We calculate the band gaps of 10 crystals that contain zinc with HSE06, using the unnamed plane-wave code, and collect the results in the table below. We compute the mean atomic mass from the formula rather than from the simulations.

| crystal | structure | band gap (eV) | mean atomic mass (u) |
|---|---|---|---|
| RbZnF3 | cubic perovskite | 6.3 | 41.57 |
| ZnAl2O4 | spinel | 6.0 | 26.19 |
| ZnS2 | pyrite | 2.5 | 43.17 |
| KZnF3 | cubic perovskite | 6.3 | 32.29 |
| ZnS | zinc blende | 3.3 | 48.72 |
| Zn2SeS | P-4m2 | 2.7 | 60.45 |
| ZnF2 | rutile | 6.1 | 34.46 |
| ZnTe | zinc blende | 2.3 | 96.49 |
| ZnS | rock salt | 0.8 | 48.72 |
| ZnCu | CsCl type | 0.0 | 64.46 |

The 3 crystals that contain fluorine have a mean band gap of 6.2 eV, and the others have one of 2.5 eV. Crystals with a larger band gap mostly have a lower mean atomic mass. A case that does not fit is the comparison of RbZnF3 (band gap 6.3 eV, mean atomic mass 41.57 u) with ZnAl2O4 (band gap 6.0 eV, mean atomic mass 26.19 u), where the larger band gap is accompanied by a higher mean atomic mass.